Results for crystals that contain arsenic: shear modulus, density and mean nearest-neighbour distance

We calculate shear modulus, density and mean nearest-neighbour distance for 9 crystals that contain arsenic with GFN1-xTB, running tblite, and list the results below.

| crystal | structure | shear modulus (GPa) | density (g/cm³) | mean nearest-neighbour distance (Å) |
|---|---|---|---|---|
| B7As2P3N2 | Imm2 | 137.04 | 3.897 | 1.87 |
| Al5AsP3N | Cm | 35.85 | 2.708 | 2.24 |
| Al3As2P | Cmc2_1 | 31.71 | 3.371 | 2.38 |
| Al7GaAs6P2 | Imm2 | 30.58 | 3.675 | 2.39 |
| AlGa2In2As4P | Cm | 24.45 | 5.088 | 2.43 |
| GaAlAs2 | Cm | 29.58 | 4.489 | 2.44 |
| Ga3InAs2P2 | Fmm2 | 31.58 | 4.715 | 2.45 |
| AlIn4AsP4 | Imm2 | 23.26 | 4.454 | 2.52 |
| In7As2P5 | Imm2 | 21.92 | 4.874 | 2.59 |

The table shows the mean nearest-neighbour distance mostly running against the shear modulus: higher shear modulus, smaller mean nearest-neighbour distance. Compare Ga3InAs2P2 with AlGa2In2As4P: the shear modulus of Ga3InAs2P2 is higher (31.58 GPa against 24.45 GPa), and still its mean nearest-neighbour distance is larger, at 2.45 Å against 2.43 Å.